Calculated shear modulus, Poisson's ratio, transverse speed of sound and density of crystals of space group Cm that contain cobalt

This table holds 11 crystals of space group Cm that contain cobalt. Each row gives the shear modulus, Poisson's ratio, transverse speed of sound and density, calculated with MACE-MPA-0 in MACE 0.3.16.

| crystal | shear modulus (GPa) | Poisson's ratio | transverse speed of sound (km/s) | density (g/cm³) |
|---|---|---|---|---|
| Al4CoNi3Si4 | 39.87 | 0.37 | 2.978 | 4.50 |
| Al5CoPt | 40.23 | 0.35 | 2.514 | 6.37 |
| InCoAgSe3 | 12.09 | 0.37 | 1.472 | 5.58 |
| CoNi2PdSi8 | 39.27 | 0.39 | 2.797 | 5.02 |
| CdCoSe2 | 9.59 | 0.37 | 1.308 | 5.61 |
| CoPd2Pt | 72.65 | 0.33 | 2.337 | 13.30 |
| Co2NiCu | 89.68 | 0.29 | 3.174 | 8.90 |
| VCoNiRuSi8 | 46.57 | 0.36 | 3.097 | 4.85 |
| FeCoPd2 | 56.83 | 0.34 | 2.402 | 9.85 |
| TaNb2AlCo8 | 83.82 | 0.33 | 2.949 | 9.64 |
| Co3NiCu2 | 85.63 | 0.29 | 3.104 | 8.89 |

The Poisson's ratio and the density tend to move in opposite directions. A higher Poisson's ratio usually goes with a lower density. An exception is FeCoPd2 against Co3NiCu2. Its Poisson's ratio is higher (0.34 against 0.29), yet its density is higher (9.85 g/cm³ against 8.89 g/cm³). CoPd2Pt has the highest density in the table, at 13.30 g/cm³. Al4CoNi3Si4 has the lowest, at 4.50 g/cm³.

We cannot tell from these calculations whether all the crystals can be made. Some of them are so far only on paper.